Results for crystals of space group R32: transverse speed of sound and Young's modulus

Below are transverse speed of sound and Young's modulus for 10 crystals of space group R32. All numbers come from our own PBE calculations in VASP.

| crystal | transverse speed of sound (km/s) | Young's modulus (GPa) |
|---|---|---|
| ScAlO3 | 5.1 | 257.5 |
| ScGaO3 | 4.0 | 203.3 |
| Sc5InN6 | 3.9 | 170.4 |
| AlInO3 | 3.8 | 220.2 |
| SiO2 | 3.7 | 71.8 |
| Ca2SiCO6 | 3.4 | 78.9 |
| LiMgOs2O6 | 3.0 | 192.1 |
| ZnSnO3 | 2.8 | 136.2 |
| GeO2 | 2.1 | 35.9 |
| SnO2 | 1.3 | 15.2 |

We see a general tendency for a higher Young's modulus to go with a higher transverse speed of sound. Not every pair follows the pattern. For LiMgOs2O6 and SiO2, the Young's moduli are 192.1 GPa and 71.8 GPa, so LiMgOs2O6 has the higher Young's modulus, yet the transverse speeds of sound are 3.0 km/s and 3.7 km/s, and the transverse speed of sound of LiMgOs2O6 is the lower one.